Calculated values of volume per atom, band gap and effective hole mass for crystals that contain sulfur

This table collects calculated values of volume per atom, band gap and effective hole mass for 14 crystals that contain sulfur. The calculations used r2SCAN as implemented in the unnamed code. The formula alone fixes the mean atomic mass listed in the table. A calculation of this kind does not prove that a crystal can be made. Some of the crystals here exist only on paper.

```
crystal,structure,volume per atom (Å³),band gap (eV),mean atomic mass (u),hole mass (mₑ)
Zn5HgSe2S4,Cm,21.5,1.4,68,0.44
ZnCuAgSiS4,I-4,19.3,1.5,49,0.59
Sc4S3O3,R32,15.9,1.7,32,0.67
Ca2CdHgS4,P3m1,28.3,1.2,65,0.40
Y4Cu4SeS3O4,I4mm,15.5,1.9,53,0.83
Mg2ZnHgTeS3,Cm,24.9,1.8,67,0.45
GaCuSeS,Cc,20.1,0.9,61,0.34
Zn2CdHg3Se3S3,P31m,25.3,0.5,98,0.18
SrAlGaS4,P4/nbm,23.8,3.1,45,0.90
BaTiAg2S4,I222,24.2,0.6,66,0.35
KSbS2,C2/c,29.8,1.8,56,0.89
Mg2ZnHgTe2S2,Fmm2,27.4,1.4,79,0.30
SrSnS3,P6_3mc,26.0,0.5,61,0.70
Si3SnSe7S,P1,27.5,2.3,66,1.20
```

At 1.20 mₑ, the effective hole mass of Si3SnSe7S is the largest in the table. At the other end stands Zn2CdHg3Se3S3, with 0.18 mₑ. On the whole, the crystals with the larger effective hole mass are also those with the larger band gap. Compare SrSnS3 with Mg2ZnHgTe2S2. The effective hole mass is 0.70 mₑ for SrSnS3 and 0.30 mₑ for Mg2ZnHgTe2S2. The band gap, however, is 0.5 eV for SrSnS3 and 1.4 eV for Mg2ZnHgTe2S2, so it is smaller for SrSnS3.